## Comparing crystals of space group R-3m by mean nearest-neighbour distance, formation energy and density of states near the Fermi level

Here the calculated mean nearest-neighbour distance, formation energy and density of states near the Fermi level are shown for 9 crystals of space group R-3m. The values come from LDA calculations carried out in the unnamed code. Unlike the other columns, the mean atomic mass needs no calculation, since it is fixed by the formula alone.

```json
[
  {"crystal": "Mn3Co4", "mean nearest-neighbour distance (Å)": 2.3819, "formation energy (eV/atom)": -0.003, "mean atomic mass (u)": 57, "DOS within 0.2 eV of the Fermi level (states/eV per atom)": 1.56},
  {"crystal": "Fe3Co4", "mean nearest-neighbour distance (Å)": 2.3721, "formation energy (eV/atom)": 0.011, "mean atomic mass (u)": 58, "DOS within 0.2 eV of the Fermi level (states/eV per atom)": 1.56},
  {"crystal": "NiPt2RuSi2", "mean nearest-neighbour distance (Å)": 2.3763, "formation energy (eV/atom)": -0.093, "mean atomic mass (u)": 101, "DOS within 0.2 eV of the Fermi level (states/eV per atom)": 0.91},
  {"crystal": "Nb4Te3", "mean nearest-neighbour distance (Å)": 2.7672, "formation energy (eV/atom)": 0.052, "mean atomic mass (u)": 108, "DOS within 0.2 eV of the Fermi level (states/eV per atom)": 1.03},
  {"crystal": "NiPt2IrSi2", "mean nearest-neighbour distance (Å)": 2.3861, "formation energy (eV/atom)": -0.152, "mean atomic mass (u)": 116, "DOS within 0.2 eV of the Fermi level (states/eV per atom)": 0.60},
  {"crystal": "In4Te3", "mean nearest-neighbour distance (Å)": 3.0205, "formation energy (eV/atom)": -0.250, "mean atomic mass (u)": 120, "DOS within 0.2 eV of the Fermi level (states/eV per atom)": 0.47},
  {"crystal": "CdSnTe2", "mean nearest-neighbour distance (Å)": 3.0122, "formation energy (eV/atom)": -0.269, "mean atomic mass (u)": 122, "DOS within 0.2 eV of the Fermi level (states/eV per atom)": 0.28},
  {"crystal": "Bi3Se4", "mean nearest-neighbour distance (Å)": 2.8870, "formation energy (eV/atom)": -0.300, "mean atomic mass (u)": 135, "DOS within 0.2 eV of the Fermi level (states/eV per atom)": 0.39},
  {"crystal": "GaBi", "mean nearest-neighbour distance (Å)": 3.1581, "formation energy (eV/atom)": 0.178, "mean atomic mass (u)": 139, "DOS within 0.2 eV of the Fermi level (states/eV per atom)": 0.53}
]
```

The mean nearest-neighbour distance mostly follows the mean atomic mass, so that a higher mean atomic mass tends to come with a larger mean nearest-neighbour distance. In4Te3 and Bi3Se4 are one counterexample. The mean atomic mass of Bi3Se4 (135 u) is higher than that of In4Te3 (120 u), but the mean nearest-neighbour distance of Bi3Se4 (2.8870 Å) is smaller than that of In4Te3 (3.0205 Å). The mean nearest-neighbour distance ranges from 2.3721 Å for Fe3Co4 to 3.1581 Å for GaBi.